### Results: work function and mean nearest-neighbour distance for films that contain tungsten

The table below lists the work function and mean nearest-neighbour distance of 12 films that contain tungsten, which I calculated with PBEsol in GPAW 26.7.0.

| crystal | crystal structure | film | work function (eV) | mean nearest-neighbour distance (Å) |
|---|---|---|---|---|
| TaW(100) | – | 10 Å, Ta at the surface | 4.110 | 2.69 |
| WSiAs(001) | – | 8 Å, As at the surface | 4.900 | 2.63 |
| AlWAs(110) | I4mm | 11.6 Å | 4.189 | 2.60 |
| NiPtW(100) | Imm2 | 6.8 Å | 4.913 | 2.54 |
| VW(010) | Cmmm | 4.4 Å | 4.751 | 2.53 |
| WSiGe(010) | Cm | 4.6 Å | 4.667 | 2.53 |
| W3Mo3Ge4P2(10-10) | – | 8 Å, P at the surface | 4.743 | 2.48 |
| WP(11-20) | WC type | 11.2 Å | 4.763 | 2.42 |
| Ni3W2Si4(111) | – | 9 Å, W at the surface | 4.722 | 2.31 |
| W2B(101) | I4/mcm | 5.4 Å | 4.372 | 2.29 |
| WP2(010) | Cmc2_1 | 11.1 Å | 4.941 | 2.28 |
| WSiC2(11-20) | P6_3mc | 4.6 Å | 4.721 | 1.88 |

The mean nearest-neighbour distance ranges from 1.88 Å for WSiC2(11-20) to 2.69 Å for TaW(100). I see no clear relation between work function and mean nearest-neighbour distance in this table. VW(010) and WSiC2(11-20) have nearly the same work function (4.751 eV and 4.721 eV) but clearly different mean nearest-neighbour distances: 2.53 Å and 1.88 Å.